**Elastic constant C44, Grüneisen parameter and minimum optical phonon frequency for a set of crystals of space group R-3 that contain oxygen**

Below you will find 19 crystals of space group R-3 that contain oxygen, together with their elastic constant C44, Grüneisen parameter and minimum optical phonon frequency. These numbers were calculated using UPET 0.3.1 and PET-OMAD-S.

| crystal | C44 (GPa) | Grüneisen parameter at 300 K | min. optical phonon at Γ (cm⁻¹) |
|---|---|---|---|
| MgSnB2O6 | 68 | 1.060 | 211.37 |
| ZrCdO3 | 36 | 1.367 | 106.42 |
| CaTiO3 | 58 | 1.175 | 178.87 |
| NaSbO3 | 20 | 1.215 | 145.22 |
| MgTiO3 | 82 | 1.438 | 214.06 |
| TiZnO3 | 35 | 1.690 | 131.80 |
| MgGeO3 | 82 | 1.240 | 194.30 |
| MgSnO3 | 71 | 1.212 | 148.44 |
| CaSnB2O6 | 52 | 0.904 | 162.97 |
| CaMgC2O6 | 39 | 0.924 | 142.67 |
| CdSnO3 | 28 | 1.410 | 100.76 |
| MgCdC2O6 | 41 | 1.137 | 124.74 |
| CaMgSi2O6 | 49 | 2.012 | 174.33 |
| CaMgGe2O6 | 37 | 0.796 | 150.20 |
| LiNbO3 | 21 | 1.663 | 156.85 |
| MgSiO3 | 103 | 1.311 | 278.05 |
| ZnSiO3 | 30 | 1.548 | 141.24 |
| KSbO3 | 22 | 1.319 | 128.47 |
| CdTiO3 | 36 | 1.411 | 105.82 |

The minimum optical phonon frequency ranges from 100.76 cm⁻¹ for CdSnO3 up to 278.05 cm⁻¹ for MgSiO3. As a rule, crystals with a higher elastic constant C44 also have a higher minimum optical phonon frequency, though there are exceptions. Not every pair follows this. The minimum optical phonon frequency of MgCdC2O6 (124.74 cm⁻¹) is lower than that of LiNbO3 (156.85 cm⁻¹), even though MgCdC2O6 has a higher elastic constant C44, 41 GPa against 21 GPa.